### Calculated maximum gap near the Fermi level and change in volume per atom for point defects in crystals that contain boron

Each of the 10 point defects in crystals that contain boron in the table was calculated with GFN1-xTB in tblite, and the table gives the resulting maximum gap near the Fermi level and change in volume per atom.

```
crystal  crystal structure                                                               defect  max. gap near the Fermi level (eV)  change in volume (%)
GaB4P5                  Cm                                           Te-doped, cell of 30 atoms                                 0.7                 2.521
BAs            zinc blende                                           Ge-doped, cell of 32 atoms                                 1.1                 0.596
B3PN2                   Cm                                           Si-doped, cell of 36 atoms                                 0.4                 6.245
BP                   I-4m2  Be-doped, +1.5% biaxial strain in the (001) plane, cell of 32 atoms                                 2.0                 0.470
B3AsP2                Imm2                                           Te-doped, cell of 30 atoms                                 1.9                 1.734
B2PN                    Cm                                            O-doped, cell of 24 atoms                                 1.3                 3.793
B5As2P3               Imm2                                           Se-doped, cell of 30 atoms                                 1.8                 1.513
BN             zinc blende                                           Zn-doped, cell of 54 atoms                                 9.0                 2.934
B6AsP5                  Cm                                                             6.67% Si                                 1.8                 0.820
GaB5As6                 Cm                                           Si-doped, cell of 36 atoms                                 0.7                −0.176
```

In this table, maximum gap near the Fermi level and change in volume per atom show no clear relation to each other. Separating the table into crystals that contain phosphorus and those that do not gives mean maximum gaps near the Fermi level of 1.4 eV for the 7 in the first group and 3.6 eV for the rest. The maximum gap near the Fermi level ranges from 0.4 eV for Si-doped B3PN2 to 9.0 eV for Zn-doped BN.